## Crystals of space group P3m1 that contain sulfur, band gaps

The following 10 crystals of space group P3m1 that contain sulfur are listed with their band gaps, as calculated in CP2K 2026.2 with optB88-vdW. The crystal structures were relaxed beforehand with r2SCAN+D3(BJ). Unlike the other values, the mean atomic mass is not computed. It is derived from the formula.

| crystal | mean atomic mass (u) | band gap (eV) |
|---|---|---|
| NbSn2SeS5 | 63.3 | 0.00 |
| TiPtSe3S | 85.3 | 0.00 |
| W2MoSnS8 | 69.9 | 0.00 |
| NbW3SeS7 | 79.0 | 0.00 |
| ReMo3Se3S5 | 72.6 | 0.00 |
| HfPtSe3S | 107.1 | 0.35 |
| WMo3Se4S4 | 76.3 | 0.53 |
| ZrHf2SeS5 | 76.4 | 0.60 |
| In4SeS3 | 79.3 | 0.64 |
| HfSn2SeS5 | 72.8 | 0.73 |

Band gap and mean atomic mass show no clear relation in this table. Crystals that contain hafnium (3 of them) average 0.56 eV in band gap. The remaining crystals average 0.17 eV.

Some of these crystals exist only on paper. The calculations do not show whether each can be made.